**Table of elastic constant C44, Debye temperature, elastic constant C12 and band gap for crystals that contain oxygen**

What follows is a table of elastic constant C44, Debye temperature, elastic constant C12 and band gap for 13 crystals that contain oxygen, computed with PBE in VASP 6.6.1.

```
crystal                    C44 (GPa)  elastic Debye temperature (K)  C12 (GPa)  band gap (eV)
Ba2GaSbO6 (P4/mmm)             97.19                          496.9         85            0.0
ScInO3 (cubic perovskite)      22.39                          384.9         71            0.0
CaSb2O6 (Fm-3m)                78.29                          629.0         57            0.0
BaPbSO6 (F-43m)                16.51                          290.9         51            0.0
SrHf2SnO6 (P4/mmm)             71.00                          466.2         83            3.0
LaGa2BiO6 (R3)                 58.23                          410.0        120            3.0
ScAlIn2O6 (P-6m2)              77.86                          514.9        147            2.0
TiBiO3 (cubic perovskite)      31.11                          337.3        128            0.0
Ca6SnPbO2 (Fm-3m)              49.67                          368.7         29            0.0
LiPbBO4 (I-4)                  40.23                          355.4         45            1.3
Gd2O3 (P-3m1)                  68.52                          302.1        134            2.9
NaSbO3 (cubic perovskite)      80.51                          639.4         42            0.0
MgPbO3 (R3c)                   63.80                          421.2         91            0.9
```

There is a tendency for a higher Debye temperature to go with a higher elastic constant C44. It is a tendency, not a strict rule. The tendency does not hold for ScInO3 and Gd2O3. Although ScInO3 has a higher Debye temperature (384.9 K against 302.1 K), its elastic constant C44 (22.39 GPa) is lower than that of Gd2O3 (68.52 GPa). The same kind of exception shows up for CaSb2O6 and Ba2GaSbO6. Going by Debye temperature, CaSb2O6 is ahead with 629.0 K to 496.9 K, and still its elastic constant C44 of 78.29 GPa is lower than the 97.19 GPa we get for Ba2GaSbO6. The Debye temperature ranges from 290.9 K for BaPbSO6 up to 639.4 K for NaSbO3. If you separate out the 3 crystals that contain antimony, their mean Debye temperature is 588.4 K, compared with 385.2 K for the rest.